### Crystals of four elements: band gaps

The band gaps of 15 crystals of four elements follow. They were calculated with GPAW 26.7.0, using HSE06@PBE. The atomic positions and cells were relaxed with PBE before this step. The mean atomic mass is not a calculated result. It follows from the formula.

```
crystal      structure  band gap (eV)  mean atomic mass (u)
SiGe2SnO8           C2            4.6                    35
Ca2SnPbO6         C2/m            2.0                    50
SiGeSn2O8         Cmmm            2.9                    39
Mg2Cd2TeSe3       P3m1            1.6                    80
SrZrAl2O6         Imm2            5.5                    33
Hf2SiGeO8         Cmmm            3.3                    49
Ba2CaWO6          I4/m            4.6                    59
Rb2PtBr3Cl3        R3m            2.7                    79
InAgW2O8           I-4            2.6                    60
BaSrHf2O6       P4/mmm            5.4                    68
Ba2ZrSnO6        Fm-3m            5.6                    58
NaLiAl2S4         P3m1            1.4                    27
KCa4AsO3         P-6m2            2.0                    36
InHgAsS3            Cc            1.5                    81
K2Zn3P2Br2        Ima2            3.0                    55
```

Ba2ZrSnO6 has the largest band gap in the table, 5.6 eV. NaLiAl2S4 has the smallest band gap, 1.4 eV. Sorting by band gap gives no clear order in the mean atomic mass. SrZrAl2O6 and BaSrHf2O6 have nearly the same band gap: 5.5 eV and 5.4 eV. Their mean atomic mass differs clearly: 33 u and 68 u. The mean band gap is 5.2 eV for the 3 crystals that contain barium, and 2.8 eV for the rest.